### Defect formation energy, maximum shift of a host atom and outward shift of the neighbours of indium vacancies

The table below lists the defect formation energy, maximum shift of a host atom and outward shift of the neighbours of 6 indium vacancies. All values were calculated with PBE+D3(BJ) in the unnamed plane-wave code.

\begin{tabular}{lrrrrr}
\hline
crystal & crystal structure & defect & defect formation energy (eV) & max. shift of a host atom (Å) & mean outward shift of neighbours (Å) \\
\hline
InS & C2/m & In vacancy, +1\% biaxial strain in the (001) plane, cell of 35 atoms & 2.424 & 0.596 & 0.114 \\
Al2GaInN4 & P-42m & In vacancy, cell of 31 atoms & 5.877 & 0.052 & 0.022 \\
GaInSeS & P3m1 & In vacancy (next to 1 Ga and 3 S), cell of 31 atoms & 3.274 & 0.659 & -0.043 \\
Ga3InSe4 & P2\_1/m & In vacancy, cell of 31 atoms & 2.216 & 1.391 & -0.352 \\
In6Se5S & Cm & In vacancy (site 2 of 6), cell of 35 atoms & 2.361 & 1.381 & -0.764 \\
GaIn3Se2S2 & P3m1 & In vacancy (site 2 of 3), +1.5\% biaxial strain in the (0001) plane, cell of 31 atoms & 2.559 & 1.347 & -0.775 \\
\hline
\end{tabular}

In most cases, a crystal with a larger outward shift of the neighbours has a smaller maximum shift of a host atom. An exception is the In vacancy in Ga3InSe4: its outward shift of the neighbours is larger than that of the In vacancy in GaIn3Se2S2 (-0.352 Å against -0.775 Å), yet its maximum shift of a host atom is larger (1.391 Å against 1.347 Å). Of the crystals in the table, the In vacancy in InS has the largest outward shift of the neighbours, at 0.114 Å, and the In vacancy in GaIn3Se2S2 has the smallest outward shift of the neighbours, at -0.775 Å. The energies of the defects are for the neutral case, where atoms are exchanged with the pure elements.